The table that follows reports the change in volume per atom and distance to the site's neighbours of 15 lithium-doped crystals, each calculated with PET-OMAD-S in UPET.

```
crystal,crystal structure,defect,change in volume (%),mean distance to neighbours (Å)
SnPb3Te4,R3m,"Li-doped, cell of 32 atoms",-0.67,3.1833
Mg3Ni3As4,P-43m,"Li-doped, cell of 30 atoms",-0.67,2.7349
Nb3Au,Pm-3n,"Li-doped, cell of 32 atoms",-0.60,2.8530
Zn3CdO4,R3m,"Li-doped, cell of 32 atoms",-0.99,1.9878
Au5Sn,R32,"Li-doped, cell of 24 atoms",-0.83,2.8880
Mg3Zn2O5,C2/m,"Li-doped, cell of 30 atoms",-1.06,2.1582
NaIO4,I4_1/a,"Li-doped, cell of 24 atoms",-1.82,2.5560
NaGaH4,Cmcm,"Li-doped, cell of 36 atoms",-3.55,2.3026
W,bcc,"Li-doped, cell of 32 atoms",-0.64,2.7272
CdSnB4,Pmmm,"Li-doped, cell of 24 atoms",-4.57,2.6879
ZnCu,CsCl type,"Li-doped, cell of 32 atoms",-0.27,2.5229
Ca3As2P,P-62m,"Li-doped, cell of 36 atoms",-0.68,2.9297
Mg2ZnO3,P-3m1,"Li-doped, +1.2% biaxial strain in the (0001) plane, cell of 24 atoms",-0.56,2.1406
NaCuO2,C2/m,"Li-doped, cell of 48 atoms",-1.78,2.2550
Ti3Pd5,P4/mmm,"Li-doped, cell of 32 atoms",-0.37,2.6984
```

The distance to the site's neighbours does not follow the change in volume per atom in any evident way across this set. Of the entries, 5 crystals contain oxygen, and their mean distance to the site's neighbours is 2.2195 Å, whereas the remaining crystals average 2.7528 Å.